Here are density and mean nearest-neighbour distance for 9 crystals of space group Pmm2 that contain germanium. The calculations used PBE and were carried out in GPAW. The column of mean atomic mass comes from the chemical formula alone.

| crystal | density (g/cm³) | mean nearest-neighbour distance (Å) | mean atomic mass (u) |
|---|---|---|---|
| HfSi2Ge2Sn3O16 | 6.40 | 1.887 | 41 |
| HfSi5Ge2C4 | 4.87 | 2.060 | 43 |
| SiGe | 3.78 | 2.405 | 50 |
| ZrTiSiGe | 5.76 | 2.650 | 60 |
| Ge2SeS | 4.80 | 2.585 | 64 |
| HfTi3Si2Ge2 | 6.66 | 2.645 | 65 |
| Nb3V3GeSn | 7.92 | 2.529 | 78 |
| TiWGe2 | 9.83 | 2.673 | 94 |
| Ge3PbTe2SeS | 6.11 | 2.781 | 99 |

The mean nearest-neighbour distance ranges from 1.887 Å for HfSi2Ge2Sn3O16 to 2.781 Å for Ge3PbTe2SeS. The mean atomic masses mostly follow the mean nearest-neighbour distances. A crystal with a larger mean nearest-neighbour distance usually has a higher mean atomic mass. ZrTiSiGe and Nb3V3GeSn are one exception to this. The mean nearest-neighbour distance of ZrTiSiGe is larger (2.650 Å against 2.529 Å). Its mean atomic mass is lower (60 u against 78 u). HfTi3Si2Ge2 and TiWGe2 have nearly the same mean nearest-neighbour distance, 2.645 Å and 2.673 Å. Their mean atomic masses differ clearly, at 65 u and 94 u.